Here are 11 crystals that contain titanium. The columns show volume per atom, effective electron mass, formation energy and band gap. These are calculated values. The method is PBEsol, and the program is VASP.

```json
[
  {"crystal": "TiZnIn2N4", "structure": "P-6m2", "volume per atom (Å³)": 13.1, "electron mass (mₑ)": 0.09, "formation energy (eV/atom)": -0.3312, "band gap (eV)": 0.32},
  {"crystal": "Ti4Co3IrSb4", "structure": "P-43m", "volume per atom (Å³)": 17.1, "electron mass (mₑ)": 1.76, "formation energy (eV/atom)": -0.7259, "band gap (eV)": 0.81},
  {"crystal": "TiRuO3", "structure": "R3c", "volume per atom (Å³)": 10.0, "electron mass (mₑ)": 0.88, "formation energy (eV/atom)": -2.1172, "band gap (eV)": 0.32},
  {"crystal": "Mg2TiGeO6", "structure": "P4/mmm", "volume per atom (Å³)": 10.5, "electron mass (mₑ)": 0.34, "formation energy (eV/atom)": -2.2224, "band gap (eV)": 1.76},
  {"crystal": "KTi2BiO6", "structure": "P4/mmm", "volume per atom (Å³)": 11.8, "electron mass (mₑ)": 0.68, "formation energy (eV/atom)": -2.4950, "band gap (eV)": 1.85},
  {"crystal": "TiSi2GeO8", "structure": "P3m1", "volume per atom (Å³)": 19.6, "electron mass (mₑ)": 4.25, "formation energy (eV/atom)": -2.5666, "band gap (eV)": 4.43},
  {"crystal": "TiSiO4", "structure": "P-3m1", "volume per atom (Å³)": 20.3, "electron mass (mₑ)": 1.21, "formation energy (eV/atom)": -2.9042, "band gap (eV)": 3.28},
  {"crystal": "Zr2TiSnO8", "structure": "C222", "volume per atom (Å³)": 13.4, "electron mass (mₑ)": 3.14, "formation energy (eV/atom)": -2.9505, "band gap (eV)": 3.21},
  {"crystal": "Zr2TiGeO8", "structure": "I-4", "volume per atom (Å³)": 10.5, "electron mass (mₑ)": 2.25, "formation energy (eV/atom)": -3.0299, "band gap (eV)": 3.17},
  {"crystal": "KLaTiO4", "structure": "P4/nmm", "volume per atom (Å³)": 14.0, "electron mass (mₑ)": 0.80, "formation energy (eV/atom)": -3.1053, "band gap (eV)": 2.42},
  {"crystal": "Ca3ZrTi2O9", "structure": "P4/mmm", "volume per atom (Å³)": 12.2, "electron mass (mₑ)": 0.60, "formation energy (eV/atom)": -3.1927, "band gap (eV)": 1.52}
]
```

Among these crystals, TiSi2GeO8 has the largest effective electron mass. TiZnIn2N4 has the smallest one. A larger band gap mostly goes with a larger effective electron mass. The link is not strict. Mg2TiGeO6 and TiRuO3 break this trend. Mg2TiGeO6 has the larger band gap of the two, 1.76 eV against 0.32 eV. Yet its effective electron mass is smaller: 0.34 mₑ against 0.88 mₑ. Consider the crystals that contain germanium. There are 3 of them. On average their effective electron mass is 2.28 mₑ, against 1.15 mₑ for the others.

With PBEsol, calculated band gaps tend to fall below measured values.